Computed maximum gap near the Fermi level and maximum atomic spin moment for point defects in crystals that contain silicon

The values in this table come from PBE calculations in GPAW and cover the maximum gap near the Fermi level and maximum atomic spin moment of 10 point defects in crystals that contain silicon.

| crystal | crystal structure | defect | max. gap near the Fermi level (eV) | max. spin moment of an atom (μB) |
|---|---|---|---|---|
| TiSi2O6 | C2 | 16.7% P | 0.94 | 0.298 |
| SnSiO4 | Cmmm | Ag-doped, cell of 24 atoms | 0.67 | 0.280 |
| ScTaSi2O8 | I-4m2 | Ta vacancy, cell of 47 atoms | 3.16 | 0.249 |
| Si2GeN4 | Pm | 6.25% C | 2.32 | 0.227 |
| Si2GeO6 | C2 | 4.17% H | 2.08 | 0.211 |
| Si5GeN8 | I-4 | N vacancy (next to 3 Si), cell of 27 atoms | 1.18 | 0.182 |
| LaTaSi2O8 | I-4m2 | In-doped, cell of 36 atoms | 2.16 | 0.117 |
| NaAlSi2O6 | C2/c | Na vacancy, cell of 39 atoms | 5.33 | 0.090 |
| Ca2SiCO6 | R32 | 12.5% Na | 3.85 | 0.072 |
| Zr2SiGeO8 | I-4 | Y-doped, cell of 24 atoms | 3.85 | 0.053 |

- Where the maximum atomic spin moment is larger, the maximum gap near the Fermi level is mostly smaller.
- The tendency does not hold between the Ta vacancy in ScTaSi2O8 and the N vacancy in Si5GeN8: the maximum atomic spin moment is 0.249 μB for the Ta vacancy in ScTaSi2O8 and 0.182 μB for the N vacancy in Si5GeN8, but the maximum gap near the Fermi level is 3.16 eV for the Ta vacancy in ScTaSi2O8 and 1.18 eV for the N vacancy in Si5GeN8, so the Ta vacancy in ScTaSi2O8 has the larger maximum gap near the Fermi level.
- TiSi2O6 with 16.7% P has the largest maximum atomic spin moment in the table, at 0.298 μB, and Y-doped Zr2SiGeO8 the smallest, at 0.053 μB.